### Table of substitution energy and distance to the site's neighbours for cadmium-doped crystals

For this part of the report, 9 cadmium-doped crystals were calculated with r2SCAN+rVV10 in the unnamed code, and their substitution energy and distance to the site's neighbours are given in the table.

| crystal | crystal structure | defect | substitution energy (eV) | mean distance to neighbours (Å) |
|---|---|---|---|---|
| GaN | zinc blende | Cd-doped, cell of 32 atoms | 4.0 | 2.1688 |
| PbTiO3 | P4mm | Cd-doped, cell of 40 atoms | 9.5 | 2.1984 |
| Ta2O5 | C2/c | Cd-doped, cell of 28 atoms | 12.6 | 2.2330 |
| Ga3In2As5 | R3m | Cd-doped, cell of 30 atoms | 0.9 | 2.5762 |
| SnS2 | CdI2 type | Cd-doped, cell of 27 atoms | 2.1 | 2.6390 |
| MgSe | zinc blende | Cd-doped, cell of 54 atoms | 1.5 | 2.6397 |
| InSe | R3m | Cd-doped, cell of 28 atoms | 0.9 | 2.6826 |
| Ge2Sb2Te5 | P-3m1 | Cd-doped, cell of 36 atoms | -0.7 | 2.8210 |
| Mg3Sc2Ru | P4/mmm | Cd-doped, cell of 54 atoms | -0.2 | 3.1121 |

When the crystals were compared, those with a higher substitution energy mostly had a smaller distance to the site's neighbours. Cd-doped Ta2O5 and Cd-doped GaN went against this. With 12.6 eV, Cd-doped Ta2O5 had a higher substitution energy than Cd-doped GaN, which had 4.0 eV. Even so, the distance to the site's neighbours of Cd-doped Ta2O5, 2.2330 Å, was larger than that of Cd-doped GaN, 2.1688 Å. Only neutral defects were considered, with energies given relative to exchanging atoms with the pure elements.